The table below lists density of states near the Fermi level and change in volume per atom for 8 point defects in crystals that contain iodine, calculated with PBE+D3(BJ) in VASP.

\begin{tabular}{lrrrr}
\hline
crystal & crystal structure & defect & DOS within 0.4 eV of the Fermi level (states/eV per atom) & change in volume (\%) \\
\hline
SbI4 & Imma & Pb-doped, cell of 30 atoms & 0.63 & 1.5 \\
RhAsI & P3m1 & Se-doped, cell of 27 atoms & 0.42 & 0.3 \\
Ru2I3Br3 & Amm2 & 16.7\% Te & 0.68 & -1.0 \\
MoPI & P6\_3mc & 12.5\% Se & 0.22 & -1.1 \\
VInP2I2 & P-6m2 & Cl-doped, cell of 24 atoms & 0.51 & -1.7 \\
CuIBr & P-4m2 & Se-doped, cell of 24 atoms & 0.94 & -1.7 \\
InAgI4 & P-3m1 & S-doped, cell of 36 atoms & 0.73 & -1.7 \\
YCI & C2/m & 25\% Sc & 0.26 & -3.1 \\
\hline
\end{tabular}

There is no discernible trend of change in volume per atom with density of states near the Fermi level among these entries. The change in volume per atom of Pb-doped SbI4 is the largest in the set (1.5 %), and that of YCI with 25% Sc is the smallest (-3.1 %).